### Crystals of space group P-6m2: calculated formation energy, mean nearest-neighbour distance, maximum zone-centre phonon frequency without LO shift and minimum optical phonon frequency

We report the formation energy, mean nearest-neighbour distance, maximum zone-centre phonon frequency without LO shift and minimum optical phonon frequency of 12 crystals of space group P-6m2, calculated at the PET-OMat-S level with UPET.

```
crystal,formation energy (eV/atom),mean nearest-neighbour distance (Å),"max. phonon at Γ, no LO shift (cm⁻¹)",min. optical phonon at Γ (cm⁻¹)
CoNi2Pd,0.058,2.485,294.79,75.2
K3Au3Bi2,-0.055,3.078,199.36,-72.4
CoNi4Pd5,0.084,2.626,245.63,32.7
Co2NiRu,0.120,2.498,271.90,115.1
TaWN2,-0.691,2.212,509.15,117.2
BaLa3Sb3S,-1.244,3.058,251.31,40.0
GdYN2,-1.621,2.340,405.41,117.0
TiNbN2,-1.345,2.189,614.16,221.6
Zr5C2N3,-0.922,2.338,552.25,38.6
GaIn5N6,0.127,2.161,527.59,-173.0
Mn6SnBi,0.209,2.454,328.54,104.1
Co4WMo,0.018,2.450,392.21,-36.4
```

Crystals with a larger mean nearest-neighbour distance tend to have a lower maximum zone-centre phonon frequency without LO shift. The trend does not hold for BaLa3Sb3S and CoNi4Pd5. Although BaLa3Sb3S has the larger mean nearest-neighbour distance (3.058 Å versus 2.626 Å), its maximum zone-centre phonon frequency without LO shift of 251.31 cm⁻¹ is higher than the 245.63 cm⁻¹ of CoNi4Pd5. Among these crystals, K3Au3Bi2 has the largest mean nearest-neighbour distance (3.078 Å) and GaIn5N6 the smallest (2.161 Å). The phonon frequencies are listed below, with imaginary frequencies given as negative values. Any such value shows that the structure is not stable in this form.